The table lists 11 films with (11-20) faces together with their mean nearest-neighbour distance and minimum direct gap, as calculated with PBEsol in VASP 6.6.1.

```
crystal	crystal structure	film	mean nearest-neighbour distance (Å)	minimum direct gap (eV)
Zn4CdSe5(11-20)	R3m	4.0 Å	2.3886	2.26
NaBeAs(11-20)	P6_3/mmc	3.8 Å	2.3079	1.78
MgCd3Se3S(11-20)	R3m	8.5 Å	2.5282	1.70
AlGa2SbAs2(11-20)	P3m1	4.1 Å	2.4439	1.62
InGaZnO4(11-20)	R3m	8.3 Å	1.9460	1.51
AlGa4As3P2(11-20)	R3m	7.9 Å	2.3768	1.44
CaZn2P2(11-20)	P-3m1	8.0 Å	2.4607	1.35
InAlSb2(11-20)	P3m1	8.9 Å	2.6972	1.31
In2AsN(11-20)	R3m	5.8 Å	2.2443	0.63
In3SbAs2(11-20)	P3m1	6.6 Å	2.6653	0.58
Ga5As2P3(11-20)	R3m	5.9 Å	2.3678	0.47
```

The mean nearest-neighbour distance and the minimum direct gap don't seem to be connected in any clear way here. Of the crystals in the table, InAlSb2(11-20) has the largest mean nearest-neighbour distance, at 2.6972 Å, and InGaZnO4(11-20) the smallest, at 1.9460 Å.